Calculations with r2SCAN in VASP 6.6.1 gave the electron affinity, ionisation energy and effective hole mass shown here for 6 sheets that contain molybdenum. Structures: relaxed with PBE+D3(BJ) prior to the calculations reported here.

```
crystal           form  electron affinity (eV)  ionisation energy (eV)  hole mass (mₑ)
WMoSe2S2  single layer                     3.9                   5.656            0.53
Mo2SeS3       2 layers                     4.5                   5.818            1.22
MoS2          3 layers                     4.3                   5.473            0.73
WMoSe4        2 layers                     3.9                   5.202            1.18
CdMoTeO6      2 layers                     5.0                   8.389            5.97
MoSe2         2 layers                     4.0                   5.251            1.22
```

A higher ionisation energy mostly goes with a larger electron affinity in this set. An exception is WMoSe2S2: its ionisation energy is higher than that of MoSe2 (5.656 eV against 5.251 eV), but its electron affinity is smaller (3.9 eV against 4.0 eV).